## Calculated values of minimum direct gap and mean nearest-neighbour distance for films that contain sulfur

We calculate the minimum direct gap and mean nearest-neighbour distance of 12 films that contain sulfur with r2SCAN+rVV10 in the unnamed code, and the table below gives the results.

```
crystal         crystal structure    film  minimum direct gap (eV)  mean nearest-neighbour distance (Å)
CuSbS2(100)                  Pnma  15.0 Å                      0.7                                2.331
Pb3SeS2(010)                 Immm   9.0 Å                      1.1                                2.906
InAgS2(100)                Pna2_1  10.5 Å                      1.2                                2.436
PbS(001)                rock salt   9.0 Å                      1.2                                2.870
SnPbSeS(11-20)                R3m   8.5 Å                      1.3                                2.686
Pb7SeS6(110)                 C2/m   8.3 Å                      1.4                                2.711
GaAg2BS4(100)                 I-4  13.7 Å                      1.7                                2.120
Mg2AlAgS4(100)              I-42m  11.3 Å                      2.1                                2.299
Li3PS4(100)                 I-42m  13.9 Å                      2.5                                2.165
MgCdS2(11-20)                P3m1  12.2 Å                      2.8                                2.434
ZnS(11-20)               wurtzite   3.8 Å                      3.6                                2.242
KCSN(010)                    Pbcm  13.1 Å                      4.6                                1.707
```

- CuSbS2(100) gives the smallest minimum direct gap we find in this table, 0.7 eV, while KCSN(010) gives the largest minimum direct gap, 4.6 eV.
- Sorting the rows by mean nearest-neighbour distance shows that the minimum direct gap mostly drops along the way, so a larger mean nearest-neighbour distance tends to mean a smaller minimum direct gap.
- The tendency does not hold for Pb7SeS6(110) and CuSbS2(100). Although Pb7SeS6(110) has the larger mean nearest-neighbour distance of the two, 2.711 Å against 2.331 Å, its minimum direct gap of 1.4 eV is larger than the 0.7 eV of CuSbS2(100).
- A second exception involves MgCdS2(11-20) and GaAg2BS4(100): MgCdS2(11-20) has the larger mean nearest-neighbour distance (2.434 Å against 2.120 Å), yet its minimum direct gap is larger than that of GaAg2BS4(100) (2.8 eV against 1.7 eV).
- Among the crystals that contain lead, 4 in all, the mean minimum direct gap is 1.2 eV. For the rest it is 2.4 eV.
- The mean nearest-neighbour distance of InAgS2(100) is 2.436 Å and that of MgCdS2(11-20) is 2.434 Å, almost the same, yet the minimum direct gap differs clearly, 1.2 eV against 2.8 eV.